### Densities of states near the Fermi level of crystals of space group C2/m

Below you'll find densities of states near the Fermi level for 12 crystals of space group C2/m. These are calculated values. I used GPAW with WC. All crystal structures come from an earlier relaxation with PBEsol. The mean atomic mass isn't a calculated result. It follows from the formula.

| crystal | mean atomic mass (u) | DOS within 0.2 eV of the Fermi level (states/eV per atom) |
|---|---|---|
| Ta2Co3PtRu2 | 117 | 1.0 |
| Zn3Sn2Te5 | 107 | 0.2 |
| Ta2Co3RhRu2 | 105 | 1.0 |
| Fe3Te4 | 97 | 0.8 |
| FeNiW4B4 | 89 | 0.4 |
| CoRh | 81 | 1.6 |
| BaNi2As2 | 81 | 0.7 |
| RuSnPb2O6 | 73 | 0.4 |
| Fe3Se4 | 69 | 0.9 |
| FeNiMo4B4 | 54 | 0.5 |
| CoMo2S4 | 54 | 0.5 |
| Sr2RuSnO6 | 49 | 0.5 |

The density of states near the Fermi level ranges from 0.2 states/eV per atom for Zn3Sn2Te5 to 1.6 states/eV per atom for CoRh. I see no clear link between mean atomic mass and density of states near the Fermi level in this table.

I split the table. The 4 crystals that contain cobalt average 1.0 states/eV per atom in density of states near the Fermi level. The remaining ones average 0.6 states/eV per atom. A similar mean atomic mass doesn't mean a similar density of states near the Fermi level. Zn3Sn2Te5 has 107 u and Ta2Co3RhRu2 has 105 u, yet their densities of states near the Fermi level are 0.2 states/eV per atom and 1.0 states/eV per atom.